# Calculated formation energy and Young's modulus of crystals of space group R3m that contain arsenic

Calculated values (PET-OMAD-S, UPET) of the formation energy and Young's modulus are tabulated for 14 crystals of space group R3m that contain arsenic.

```
crystal      formation energy (eV/atom)  Young's modulus (GPa)
Al2B2Sb3As                         0.31                     76
CuSiAsS                           -0.30                     98
Ga2In2Sb3As                       -0.09                     57
Hg2AsI                            -0.11                     18
In5Sb4As                          -0.09                     53
Ga3InSb3As                        -0.13                     66
Al8AsP7                           -0.55                    108
AlIn4AsP4                         -0.25                     79
Ga5Sb4As                          -0.14                     69
GaIn4As5                          -0.20                     67
Ga4SbAs2P                         -0.25                     89
Be2Pb2As3P                         0.10                     73
Al4As2PN                          -0.44                     80
In5SbAs2P2                        -0.15                     64
```

Formation energy: maximum for Al2B2Sb3As (0.31 eV/atom), minimum for Al8AsP7 (-0.55 eV/atom). As a rule, the formation energy falls as the Young's modulus rises in this table. Against the tendency, the formation energy of Al2B2Sb3As is higher than that of In5SbAs2P2 (0.31 eV/atom against -0.15 eV/atom), although Al2B2Sb3As has the higher Young's modulus (76 GPa against 64 GPa). A further exception is found for Be2Pb2As3P and Hg2AsI: Be2Pb2As3P has the higher Young's modulus (73 GPa against 18 GPa), yet its formation energy is higher than that of Hg2AsI (0.10 eV/atom against -0.11 eV/atom).